On the elastic constant C44 and c-axis thermal expansion coefficient at 300 K of crystals that contain gallium

Calculations with PET-OMAD-S in UPET 0.3.1 provide the elastic constant C44 and c-axis thermal expansion coefficient at 300 K of 10 crystals that contain gallium, which are set out in the table below.

| crystal | structure | C44 (GPa) | c-axis thermal expansion coefficient at 300 K (×10⁻⁶/K) |
|---|---|---|---|
| GaAgO2 | R-3m | 14.5 | 4.11 |
| GaAlSb2 | P3m1 | 22.6 | 1.98 |
| GaInAsP | R3m | 27.5 | 4.33 |
| BaGaSnH | P3m1 | 30.5 | 23.76 |
| Ga3SbP2 | P3m1 | 32.8 | 1.46 |
| AlGa2P3 | P3m1 | 38.6 | 4.51 |
| GaInN2 | R3m | 57.3 | 3.71 |
| TaGa3 | I4/mmm | 58.1 | 17.74 |
| Y2ScGaN4 | R-3m | 73.8 | 11.56 |
| GaInO3 | P6_3/mmc | 89.9 | 3.80 |

For the crystals considered here, knowing the c-axis thermal expansion coefficient at 300 K says little about the elastic constant C44, as no consistent relation between them can be seen. The highest elastic constant C44 in the table is found for GaInO3, namely 89.9 GPa, and the lowest for GaAgO2, namely 14.5 GPa.